Here we collect calculated maximum gap near the Fermi level and maximum atomic spin moment for 6 point defects in crystals that contain yttrium. The calculations used HSE03 and were run in VASP. Before these calculations, the structures were relaxed with a different method, r2SCAN.

```
crystal,crystal structure,defect,max. gap near the Fermi level (eV),max. spin moment of an atom (μB)
YScO3,P2_1/m,"Y vacancy, cell of 29 atoms",3.201,0.4
Y2TaNbO8,C2,"Y vacancy (site 1 of 2), cell of 23 atoms",2.431,0.6
Ba2YInTe5,Cmc2_1,"Ba vacancy (site 2 of 2), cell of 35 atoms",0.992,0.3
LaYGeO5,Pc,"H interstitial, cell of 33 atoms",2.971,0.2
YV2InO8,I-4,"V vacancy (site 2 of 2), cell of 23 atoms",1.668,1.0
YN,P6_3/mmc,"Si-doped, cell of 48 atoms",0.815,0.2
```

The maximum atomic spin moment and the maximum gap near the Fermi level do not appear to be related in any clear way for these crystals. The maximum gap near the Fermi level ranges from 0.815 eV for Si-doped YN to 3.201 eV for the Y vacancy in YScO3.